This log entry collects the outward shift of the neighbours and maximum shift of a host atom of 6 point defects in crystals that contain chromium, calculated at the LDA level in the unnamed code.

```
crystal   crystal structure                                      defect  mean outward shift of neighbours (Å)  max. shift of a host atom (Å)
Ti4VCrC4               C2/m  Ti vacancy (site 1 of 2), cell of 29 atoms                                -0.030                           0.07
Cr2S3                   R-3  Cr vacancy (site 3 of 3), cell of 29 atoms                                -0.043                           0.12
Cr2Te3                  R-3  Cr vacancy (7-fold site), cell of 29 atoms                                -0.047                           0.11
CrAuO2                 C2/m         Cr-on-Au antisite, cell of 32 atoms                                -0.093                           0.10
Cr2CuSe4             spinel                Cu vacancy, cell of 27 atoms                                -0.108                           0.12
CrPdO2                 C2/m                 O vacancy, cell of 31 atoms                                -0.193                           0.38
```

The largest maximum shift of a host atom in the table belongs to the O vacancy in CrPdO2 (0.38 Å), the smallest maximum shift of a host atom to the Ti vacancy in Ti4VCrC4 (0.07 Å). Sorting by maximum shift of a host atom roughly reverses the order by outward shift of the neighbours, with a larger maximum shift of a host atom usually meaning a smaller outward shift of the neighbours. An exception is the Cr vacancy in Cr2S3 against the Cr-on-Au antisite in CrAuO2. Its maximum shift of a host atom is larger (0.12 Å against 0.10 Å), yet its outward shift of the neighbours is larger (-0.043 Å against -0.093 Å).